## Poisson's ratio, elastic constant C33 and entropy at 298 K of crystals that contain zirconium

The table below lists 6 crystals that contain zirconium with their Poisson's ratio, elastic constant C33 and entropy at 298 K, all calculated with PET-OMAD-S in UPET.

\begin{tabular}{lrrr}
\hline
crystal & Poisson's ratio & C33 (GPa) & entropy at 298 K (J/(K·mol of atoms)) \\
\hline
ZrOs2 (P6\_3/mmc) & 0.37 & 357 & 37 \\
ZrHf2C3 (I4/mmm) & 0.22 & 504 & 20 \\
ZrHfN2 (P-6m2) & 0.24 & 458 & 20 \\
ZrTiO4 (I4\_1/amd) & 0.37 & 356 & 19 \\
Zr2TaC3 (I4/mmm) & 0.22 & 551 & 18 \\
ZrNbC2 (P4/mmm) & 0.24 & 555 & 17 \\
\hline
\end{tabular}

- There is a general tendency for the elastic constant C33 to be lower in crystals whose Poisson's ratio is higher.
- Compare ZrNbC2 with ZrHf2C3. Although the Poisson's ratio of ZrNbC2 (0.24) is higher than that of ZrHf2C3 (0.22), the elastic constant C33 of ZrNbC2 (555 GPa) is higher than that of ZrHf2C3 (504 GPa).
- Averaged over the 3 crystals that contain carbon, the elastic constant C33 is 537 GPa, compared with 390 GPa for the remaining crystals.
- The elastic constant C33 ranges from 356 GPa for ZrTiO4 up to 555 GPa for ZrNbC2.